Calculated with PW91 in FLEUR MaX-R8.1, the density of states near the Fermi level, maximum atomic spin moment and degree of spin polarisation near the Fermi level of 11 crystals that contain palladium are set out below. Before these calculations, the crystal structures were relaxed with PBEsol. The column of mean atomic mass follows directly from each formula rather than from the calculations.

```
crystal     structure  DOS within 0.2 eV of the Fermi level (states/eV per atom)  max. spin moment of an atom (μB)  mean atomic mass (u)  degree of spin polarisation (%)
Co2Pd            Immm                                                        1.1                              1.80                    75                            76.23
Co3Pd            R-3m                                                        1.1                              1.80                    71                            71.18
Fe2Pd           P-6m2                                                        1.1                              2.83                    73                            71.87
CoAg4PdSn2         Pm                                                        0.6                              1.13                   104                            30.77
CoPdB            Ima2                                                        0.9                              0.74                    59                            43.74
Co2Pd           P-6m2                                                        1.0                              1.93                    75                            69.75
Fe3Pd            Cmmm                                                        1.0                              2.70                    68                            66.52
Ni3Pd            R-3m                                                        1.6                              0.73                    71                            75.70
FeCo3Ni3Pd      P-4m2                                                        1.1                              2.61                    64                            69.10
FeCoNi5Pd      P4/mmm                                                        1.3                              2.96                    64                            77.72
Fe2Pd          I4/mmm                                                        0.8                              2.75                    73                            59.93
```

Where the density of states near the Fermi level is higher, the degree of spin polarisation near the Fermi level is generally higher too. The tendency does not hold for CoPdB and Fe2Pd (I4/mmm). Here the crystal with the higher density of states near the Fermi level, CoPdB (0.9 states/eV per atom against 0.8 states/eV per atom), has the lower degree of spin polarisation near the Fermi level (43.74 % against 59.93 %). Of the crystals listed, 3 contain nickel. Their mean density of states near the Fermi level is 1.3 states/eV per atom, compared with 1.0 states/eV per atom for the others.